# Calculated densities across crystals of space group Pmm2

Using PBE in VASP 6.6.1, we calculated the densities of 13 crystals of space group Pmm2, and the results are listed below. Unlike the other columns, the mean atomic mass comes straight from the formula rather than from the calculations.

```
crystal       mean atomic mass (u)  density (g/cm³)
Mg3Zn2Cd3O8                   41.8             6.12
YScGaInN4                     46.8             6.32
ZrTiSnPbO6                    56.1             6.47
Fe3CoNi5Pd3                   69.9             9.41
AlIn3SbP3                     73.3             4.47
W3MoN4                        87.9            14.11
InCu6Bi                       88.1             9.41
NbGe2Sn                       89.2             5.88
AlGaIn2Sb3As                  95.8             5.07
Sr2Ca2InBi                    96.5             4.24
CuAg11Sn4                    107.8             9.40
In2CuAg4Au                   115.2            10.47
CsBiTeSe                     137.1             4.41
```

Knowing the mean atomic mass of a crystal in this set tells you little about its density. A similar mean atomic mass does not guarantee a similar density. For W3MoN4 the values are 87.9 u and 14.11 g/cm³, for NbGe2Sn they are 89.2 u and 5.88 g/cm³. Of all entries, W3MoN4 has the highest density at 14.11 g/cm³, and Sr2Ca2InBi has the lowest density at 4.24 g/cm³. The volumes from PBE are usually slightly larger than measured, so the densities here are likely slightly low. Keep in mind that a calculation like this cannot show whether each crystal can be made. Some are known only on paper.